For 6 bromine vacancies, the table reports the maximum shift of a host atom, maximum atomic spin moment and gap between filled and empty levels. These are calculated values: the unnamed code was used with r2SCAN throughout.

```
crystal,crystal structure,defect,max. shift of a host atom (Å),max. spin moment of an atom (μB),gap between filled and empty levels (eV)
Li6PBrO5,F-43m,"Br vacancy, cell of 51 atoms",0.01,0.0,1.0
CsVBr3,P6_3/mmc,"Br vacancy, cell of 29 atoms",0.11,2.7,1.5
Li6BrClO2,P4/mmm,"Br vacancy, cell of 39 atoms",0.05,0.0,0.7
TiPBr,–,"Br vacancy, sheet, cell of 35 atoms",0.21,0.1,0.0
CsCaBr3,P6_3/mmc,"Br vacancy, cell of 29 atoms",0.30,0.1,0.9
LiBr,rock salt,"Br vacancy, cell of 53 atoms",0.05,0.0,0.9
```

Looking at the maximum shift of a host atom and the maximum atomic spin moment side by side, the two tend to rise together. The Br vacancy in CsCaBr3 and the Br vacancy in CsVBr3 go against this tendency. The maximum shift of a host atom of the Br vacancy in CsCaBr3 (0.30 Å) is larger than that of the Br vacancy in CsVBr3 (0.11 Å), yet its maximum atomic spin moment (0.1 μB) is smaller than the maximum atomic spin moment of the Br vacancy in CsVBr3 (2.7 μB). The Br vacancy in CsCaBr3 has the largest maximum shift of a host atom in this set, 0.30 Å, while the Br vacancy in Li6PBrO5 has the smallest, 0.01 Å.